## The density and volume per atom of crystals that contain silver

The table lists the density and volume per atom of 14 crystals that contain silver. All values were calculated with PBEsol in GPAW.

```
crystal	density (g/cm³)	volume per atom (Å³)
Ag2PtH2 (Immm)	12.0	11.38
ZnCuAg (Imma)	8.6	15.24
CuAgPdSb (P3m1)	9.7	17.15
Sc2AgRh (P4/mmm)	7.1	17.66
Ag12Sn3Sb (Pmm2)	10.1	18.25
LiAgSe3C (Cc)	4.9	20.60
AgSiPb (P6_3/mmc)	9.1	20.90
Ag2GePbS4 (Fmm2)	5.6	23.24
AgIrTe4 (P2_1/c)	9.2	24.39
AgTe2Se (I4/mmm)	7.4	24.71
GaAgSe2 (Ama2)	5.6	24.73
CsAg2Cl3 (Cmcm)	4.3	29.33
CsRbInAgBr6 (F-43m)	4.7	32.29
NaNbAg2Te4 (I-42m)	5.3	32.89
```

- Of all entries, the density of Ag2PtH2 is highest (12.0 g/cm³). That of CsAg2Cl3 is lowest (4.3 g/cm³).
- A tendency is seen between density and volume per atom. Where the density is higher, the volume per atom is mostly smaller.
- AgIrTe4 is an exception. Its density is higher than that of Sc2AgRh (9.2 g/cm³ against 7.1 g/cm³). Yet its volume per atom, 24.39 Å³, is larger than that of Sc2AgRh, 17.66 Å³.
- For AgIrTe4, more volume is taken up per atom than for Sc2AgRh. Its atoms are heavier on average, with 135.1 u against 75.2 u. Because density is mean atomic mass divided by volume per atom, this higher mass makes AgIrTe4 the denser of the two.

These results do not establish that all of the crystals can be made. Some exist only on paper.